We calculate the distance to the site's neighbours and change in volume per atom of 6 titanium-doped crystals that contain vanadium with PBEsol, using GPAW, and collect the results in the table below.

```
crystal	crystal structure	defect	mean distance to neighbours (Å)	change in volume (%)
ZrV2	cubic Laves	Ti-doped, cell of 24 atoms	2.99	-1.114
VGaC2	R3m	Ti-doped, cell of 28 atoms	2.04	0.950
YVO4	I4_1/amd	Ti-doped, cell of 36 atoms	1.80	1.083
VCu3S4	I-42m	Ti-doped, cell of 32 atoms	2.28	0.799
VAlSe4	I-4	Ti-doped, cell of 30 atoms	2.38	-0.141
TaNbVC3	P3m1	Ti-doped, cell of 24 atoms	2.18	-0.783
```

You can see a tendency for the change in volume per atom to be smaller where the distance to the site's neighbours is larger. Ti-doped VCu3S4 and Ti-doped TaNbVC3 go against the tendency. The distance to the site's neighbours of Ti-doped VCu3S4 is larger (2.28 Å, compared with 2.18 Å), and still its change in volume per atom is larger: 0.799 % compared with −0.783 %. The change in volume per atom is largest for Ti-doped YVO4, at 1.083 %, and smallest for Ti-doped ZrV2, at −1.114 %.